For 6 crystals of space group I4/mmm that contain gold, the Fermi velocity, shear modulus, Poisson's ratio and mean nearest-neighbour distance were calculated with PBEsol in the unnamed code. The results are given in the following table.

| crystal | mean Fermi velocity (×10⁵ m/s) | shear modulus (GPa) | Poisson's ratio | mean nearest-neighbour distance (Å) |
|---|---|---|---|---|
| ScAu2 | 5.745 | 53.9 | 0.33 | 2.85 |
| LuAu2 | 7.288 | 49.4 | 0.33 | 2.93 |
| Cu2AgAu | 10.944 | 38.0 | 0.39 | 2.67 |
| ZrAu2 | 2.479 | 36.3 | 0.40 | 2.88 |
| AlAu2 | 11.522 | 30.3 | 0.41 | 2.72 |
| InCuAu2 | 13.217 | 19.3 | 0.43 | 2.83 |

Of the crystals in the table, InCuAu2 has the highest Fermi velocity, at 13.217 ×10⁵ m/s, and ZrAu2 has the lowest, at 2.479 ×10⁵ m/s. The Fermi velocity tends to decrease as the shear modulus increases. Crystals whose shear modulus is higher mostly show a lower Fermi velocity. One exception is LuAu2, compared with ZrAu2. Although the shear modulus of LuAu2 is higher (49.4 GPa against 36.3 GPa), its Fermi velocity (7.288 ×10⁵ m/s) is higher than that of ZrAu2 (2.479 ×10⁵ m/s).